## Results for crystals that contain tin: band gaps

For 8 crystals that contain tin, we calculated band gaps with revPBE as implemented in GPAW 26.7.0, and the results are collected below. The structures used here had already been relaxed with PBEsol. The mean atomic mass in the table is not a calculated result: it follows directly from the chemical formula.

| crystal | band gap (eV) | mean atomic mass (u) |
|---|---|---|
| Ag3Au3Sn2 (R3m) | 0.00 | 144.0 |
| SnH5CN2Cl3 (Amm2) | 1.64 | 22.5 |
| V3Sn (Pm-3n) | 0.00 | 67.9 |
| Ca2TiSnO6 (P4mm) | 2.18 | 34.3 |
| Li8SnO6 (R-3) | 4.20 | 18.0 |
| SnSiO4 (P2_1/c) | 2.22 | 35.1 |
| HfSnPbC (P3m1) | 0.00 | 129.1 |
| SiSn3O8 (Immm) | 1.56 | 42.7 |

On the whole, a crystal with a larger band gap usually has a lower mean atomic mass. The tendency does not hold for SnSiO4 compared with SnH5CN2Cl3. Although the band gap of SnSiO4 is larger, at 2.22 eV against 1.64 eV, its mean atomic mass of 35.1 u is higher than the 22.5 u of SnH5CN2Cl3. Averaged over the 4 crystals that contain oxygen, the band gap is 2.54 eV, compared with 0.41 eV for the rest.